# Results on formation energy and maximum atomic spin moment for crystals that contain calcium

The table below lists formation energy and maximum atomic spin moment for 11 crystals that contain calcium, all calculated at the PBE level with VASP.

```
crystal       structure  formation energy (eV/atom)  max. spin moment of an atom (μB)
RbCaMn4Sb4       P4/mmm                      -0.210                               3.5
CaZnFe4O8           R3m                      -1.481                               3.5
BaCaRu2O6         I-42m                      -1.747                               1.3
Ba2Ca2Al3Fe2   P6_3/mmc                       0.078                               2.5
SrCa2Cr6Ge6        Immm                      -0.189                               2.7
Ca2TiMnO6        P4/mmm                      -2.677                               2.6
CaZnFe           Pmc2_1                       0.088                               2.5
Ca2NbRuO6          I4/m                      -2.413                               0.8
Ca2Ni7B3         P6/mmm                      -0.331                               0.0
CaGa3Co10C         Fmm2                      -0.119                               1.8
CaMg2Co6Ni3        R-3m                      -0.024                               1.6
```

For formation energy, the range runs from -2.677 eV/atom for Ca2TiMnO6 up to 0.088 eV/atom for CaZnFe. As far as this table goes, knowing the formation energy says little about the maximum atomic spin moment. Taking the 4 crystals that contain oxygen separately, their mean formation energy is -2.079 eV/atom, and that of the others -0.101 eV/atom.